# Distance to the site's neighbours and substitution energy for a set of silver-doped crystals

The table below lists the distance to the site's neighbours and substitution energy of 7 silver-doped crystals, calculated with MACE-MPA-0 in MACE.

```
crystal   crystal structure                      defect  mean distance to neighbours (Å)  substitution energy (eV)
Al2O3                  R-3c  Ag-doped, cell of 70 atoms                           2.1782                     8.953
AlCu                   C2/m  Ag-doped, cell of 30 atoms                           2.6823                     0.657
TlCu2Te2             I4/mmm  Ag-doped, cell of 25 atoms                           2.8715                     0.135
LiHg              CsCl type  Ag-doped, cell of 32 atoms                           2.8504                     0.304
TiSiO4                 P321  Ag-doped, cell of 36 atoms                           2.0677                    11.441
ZnS             zinc blende  Ag-doped, cell of 54 atoms                           2.4923                     1.966
HfTiSi2              Pmc2_1  Ag-doped, cell of 32 atoms                           2.7852                     2.731
```

In terms of substitution energy, Ag-doped TiSiO4 comes out on top with 11.441 eV, and Ag-doped TlCu2Te2 at the bottom with 0.135 eV. Substitution energy and distance to the site's neighbours run roughly against each other: the crystals with a higher substitution energy mostly have a smaller distance to the site's neighbours. A counterexample is given by Ag-doped HfTiSi2 and Ag-doped AlCu. Although Ag-doped HfTiSi2 has the higher substitution energy (2.731 eV against 0.657 eV), a larger distance to the site's neighbours is obtained for it (2.7852 Å against 2.6823 Å).

The defects are neutral, and their energies refer to atoms exchanged with the pure elements.